# Table of distance to the site's neighbours, change in volume per atom and maximum gap near the Fermi level for point defects in crystals that contain oxygen

Here are 14 point defects in crystals that contain oxygen with their distance to the site's neighbours, change in volume per atom and maximum gap near the Fermi level. The values come from PBEsol calculations run in Quantum ESPRESSO.

```
crystal     crystal structure                                                               defect  mean distance to neighbours (Å)  change in volume (%)  max. gap near the Fermi level (eV)
WO3                    P4/nmm                                                             12.5% Nb                            1.974                  1.00                               0.831
Sc3PO7                    R3m                                                              7.14% F                            1.713                  2.26                               4.144
K2MoO4                 spinel                                                                25% V                            1.718                 -0.85                               3.976
TiO2                     Pbcn                                            V-doped, cell of 24 atoms                            1.933                 -0.39                               1.935
Rb2Zr3OF12               R-3m                                            K-doped, cell of 36 atoms                            2.788                 -1.26                               5.708
ZrSiO4                 I4_1/a                                           Hf-doped, cell of 24 atoms                            2.187                 -0.30                               4.296
CdO               zinc blende                                                                25% Y                            2.148                  3.31                               0.827
RbAuO                  I4/mmm                                                                25% F                            2.614                  3.31                               0.825
K3Ta2NbO9              P4/mmm                                           Cl-doped, cell of 60 atoms                            2.400                  1.90                               1.700
SrLaGaO4                 I4mm                                           Si-doped, cell of 35 atoms                            1.824                 -2.04                               3.173
SiGeO4                   Cmmm    Al-doped, +1% biaxial strain in the (001) plane, cell of 24 atoms                            1.887                  1.13                               3.015
ZnBe3O4                 I-42m  Al-doped, +0.5% biaxial strain in the (001) plane, cell of 40 atoms                            1.779                  2.75                               3.974
PtGeO3                     Cc                                                               25% Ga                            2.011                 -0.62                               0.469
SiCO4                      P1                                           Al-doped, cell of 24 atoms                            1.749                  5.80                               5.970
```

The change in volume per atom runs from -2.04 % for Si-doped SrLaGaO4 up to 5.80 % for Al-doped SiCO4. Sorting by maximum gap near the Fermi level tells little about change in volume per atom. The two look unrelated in this set. The maximum gap near the Fermi level hardly differs between K2MoO4 with 25% V (3.976 eV) and Al-doped ZnBe3O4 (3.974 eV), yet the change in volume per atom does: -0.85 % against 2.75 %.